### Maximum zone-centre phonon frequency without LO shift, elastic constant C44 and elastic constant C11 of crystals that contain calcium from calculation

We report the maximum zone-centre phonon frequency without LO shift, elastic constant C44 and elastic constant C11 of 13 crystals that contain calcium. Each value was calculated with PET-OMat-S+D3(BJ), as implemented in UPET.

| crystal | max. phonon at Γ, no LO shift (cm⁻¹) | C44 (GPa) | C11 (GPa) |
|---|---|---|---|
| Cs5SrCaP3 (I-4m2) | 212.4 | 9.47 | 34.48 |
| CsRbCa2I6 (P4/mmm) | 189.6 | 6.03 | 38.93 |
| Ca3BiCl3 (Pm-3m) | 253.5 | 11.71 | 79.03 |
| CaReH9 (P6_3/mmc) | 2112.7 | 5.86 | 79.50 |
| CaMg2BiAs (P3m1) | 264.1 | 33.69 | 84.34 |
| CaMg2BiP (P3m1) | 307.6 | 36.73 | 90.11 |
| CaLiSb (P4/nmm) | 396.5 | 32.05 | 93.76 |
| CaH2 (fluorite) | 987.1 | 36.54 | 105.67 |
| Sr2CaGa3Sn3H3 (R3) | 1241.8 | 33.45 | 108.48 |
| CaLiH3 (cubic perovskite) | 1314.6 | 58.21 | 139.28 |
| Sr2CaGa3Si3H3 (R3) | 1139.0 | 48.27 | 151.33 |
| Ca6GeO8 (Fm-3m) | 513.6 | 68.42 | 212.67 |
| CaTiO3 (cubic perovskite) | 584.0 | 94.83 | 349.33 |

The elastic constant C44 spans from 5.86 GPa for CaReH9 to 94.83 GPa for CaTiO3. A higher elastic constant C11 is, in most cases, accompanied by a higher elastic constant C44. Compared with CaMg2BiP, Sr2CaGa3Sn3H3 has a higher elastic constant C11 (108.48 GPa against 90.11 GPa) but a lower elastic constant C44 (33.45 GPa against 36.73 GPa), contrary to the trend. The comparison of CaReH9 with Cs5SrCaP3 gives another counterexample. Of the two, CaReH9 has the higher elastic constant C11, 79.50 GPa against 34.48 GPa. Its elastic constant C44, however, is lower than that of Cs5SrCaP3, 5.86 GPa against 9.47 GPa. Such calculations leave open whether each crystal can be prepared. Some of them exist only on paper.